The table lists density and volume per atom for 11 crystals of space group R3m that contain germanium, calculated with Tersoff in LAMMPS. Mean atomic mass is fixed by the formula, so it is not a result of these calculations.

```
crystal  density (g/cm³)  volume per atom (Å³)  mean atomic mass (u)
SiGe13              5.14                22.426                    69
Si3Ge7              4.51                21.805                    59
Si5Ge9              4.35                21.651                    57
Si2Ge3              4.23                21.533                    55
SiGe                3.93                21.274                    50
Si3Ge2              3.63                21.016                    46
Si9Ge5              3.49                20.908                    44
Si3Ge               3.16                20.641                    39
Si11Ge3             3.04                20.556                    38
Si4Ge               2.99                20.518                    37
Si13Ge              2.57                20.206                    31
```

Of all crystals here, SiGe13 has the largest volume per atom and Si13Ge the smallest. Sorted by the mean atomic mass, the crystals stand in exactly the same order as sorted by the volume per atom.